In the following table, 14 point defects in crystals that contain hafnium are compared by their maximum atomic spin moment and maximum gap near the Fermi level, each value calculated with PBE in GPAW.

| crystal | crystal structure | defect | max. spin moment of an atom (μB) | max. gap near the Fermi level (eV) |
|---|---|---|---|---|
| HfGeO4 | I4_1/a | V-doped, cell of 24 atoms | 1.00 | 1.1 |
| Hf2TiVO8 | Pm | V-on-Hf antisite (site 2 of 2), cell of 24 atoms | 0.93 | 2.2 |
| Hf2VAlO8 | I-4 | V-on-Hf antisite (site 1 of 2), cell of 24 atoms | 0.83 | 1.2 |
| HfO2 | P2_1/c | 25% Nb | 0.68 | 2.9 |
| HfTiS4 | Pc | S vacancy (site 4 of 4), cell of 23 atoms | 0.52 | 0.3 |
| HfSnO4 | Cmmm | Sn vacancy, +1.6% biaxial strain in the (100) plane, cell of 23 atoms | 0.45 | 2.4 |
| ZrHfSi2O8 | I-4 | F-doped, cell of 24 atoms | 0.42 | 4.1 |
| Zr3HfO8 | P-42m | Zr vacancy (site 1 of 2), cell of 23 atoms | 0.42 | 3.1 |
| HfSiGe2O8 | P2 | Ge vacancy (site 2 of 2), cell of 23 atoms | 0.41 | 2.5 |
| Hf2SiSnO8 | I-4m2 | Hf vacancy (4-fold site), cell of 23 atoms | 0.32 | 2.7 |
| HfSiC2 | R3m | Hf vacancy, cell of 27 atoms | 0.23 | 0.3 |
| Zr3Hf3N4O6 | Cm | 12.5% C | 0.17 | 2.0 |
| ZrHf2TiO8 | Pm | Cl-doped, cell of 24 atoms | 0.10 | 2.9 |
| HfSnS4 | I-4 | Ga-doped, cell of 30 atoms | 0.08 | 1.5 |

Of all the entries, V-doped HfGeO4 reaches the largest maximum atomic spin moment and Ga-doped HfSnS4 the smallest maximum atomic spin moment, at 1.00 μB and 0.08 μB respectively. As far as this table shows, the maximum gap near the Fermi level cannot be told from the maximum atomic spin moment. Taken on their own, the 4 crystals that contain zirconium give a mean maximum atomic spin moment of 0.28 μB, against 0.55 μB for the rest.